### The elastic constant C11, lattice parameter a, maximum zone-centre phonon frequency without LO shift and bulk modulus of crystals of space group Fm-3m that contain sulfur

What follows is a set of 7 crystals of space group Fm-3m that contain sulfur, with the elastic constant C11, lattice parameter a, maximum zone-centre phonon frequency without LO shift and bulk modulus of each worked out by calculation with PET-OMat-S in UPET 0.3.1.

```
crystal    C11 (GPa)    a (Å)  max. phonon at Γ, no LO shift (cm⁻¹)  bulk modulus (GPa)
Sr2FeSO6      189.03   7.6688                                701.62              136.03
CrMoS6        159.60   9.1702                                457.43               76.62
BaLaNi2S6     128.74   9.2044                                362.10               83.05
SrLaNi2S6     126.11   9.1262                                378.79               83.53
LaNi2PbS6     122.40   9.1224                                368.56               85.82
Ba2SbAsS6     109.25  10.0036                                294.12               56.97
Sr2NiWS6       78.06   9.4224                                431.09               69.36
```

Sr2FeSO6 has the highest bulk modulus in the table, 136.03 GPa, and Ba2SbAsS6 the lowest bulk modulus, 56.97 GPa. The lattice parameter a and the bulk modulus pull in opposite directions for most of these crystals, a larger lattice parameter a generally coming with a lower bulk modulus. One pair that breaks the pattern is BaLaNi2S6 and CrMoS6. Although BaLaNi2S6 has a larger lattice parameter a (9.2044 Å, compared with 9.1702 Å for CrMoS6), its bulk modulus is higher (83.05 GPa, compared with 76.62 GPa). Calculations of this type do not settle whether every crystal listed here can be made, and some of them are purely hypothetical.